Using SIESTA 5.4.2 at the LDA level, we calculated the formation energy, lattice parameter a and Fermi velocity of 6 crystals of space group P-6m2 that contain hafnium. The results are tabulated below. The mean atomic mass in the table is not a calculated result but follows directly from the chemical formula.

```
crystal,mean atomic mass (u),formation energy (eV/atom),a (Å),mean Fermi velocity (×10⁵ m/s)
Sc3Hf,78.34,0.012,3.1777,2.2
HfTaN2,96.86,-2.074,2.9940,5.2
Zr3Hf,113.04,0.004,3.1366,3.1
HfTa3,180.33,0.301,2.8748,4.0
HfNb3,114.30,0.296,2.8743,3.9
HfTi3,80.52,0.037,2.9421,2.5
```

The largest lattice parameter a in the table belongs to Sc3Hf, at 3.1777 Å, and the smallest to HfNb3, at 2.8743 Å. Crystals with a higher formation energy generally have a smaller lattice parameter a, although the trend is not without exceptions. Compare Sc3Hf with HfTaN2: the former has the higher formation energy, at 0.012 eV/atom against −2.074 eV/atom, but its lattice parameter a of 3.1777 Å is larger than the 2.9940 Å of HfTaN2.